This table holds calculated net spin moment per atom and volume per atom for 11 crystals of space group I4_1/amd. The method is PBE+U, and the program is VASP 6.6.1.

```
crystal,net moment per atom (μB),volume per atom (Å³)
V2AsO5,0.625,12.83
EuCo9Ge2,0.317,13.01
EuCo9Si2,0.261,12.45
Ni2AsO5,0.375,11.88
GaCo2O4,0.000,10.51
GdPbBi,0.000,30.25
V2CoO4,0.000,11.19
Nb2Ni2O7,0.000,12.37
EuGa2In,1.800,24.99
Cr2Hg2OF6,0.000,14.59
EuCo9Sn2,0.368,14.40
```

In EuCo9Si2 0.261 μB, EuCo9Ge2 0.317 μB, EuCo9Sn2 0.368 μB, one element moves down its group and the net spin moment per atom increases step by step. No clear link between the volume per atom and the net spin moment per atom shows up in these rows. Averaged over the 4 crystals that contain europium, the net spin moment per atom is 0.686 μB. Over the remaining ones it is 0.143 μB.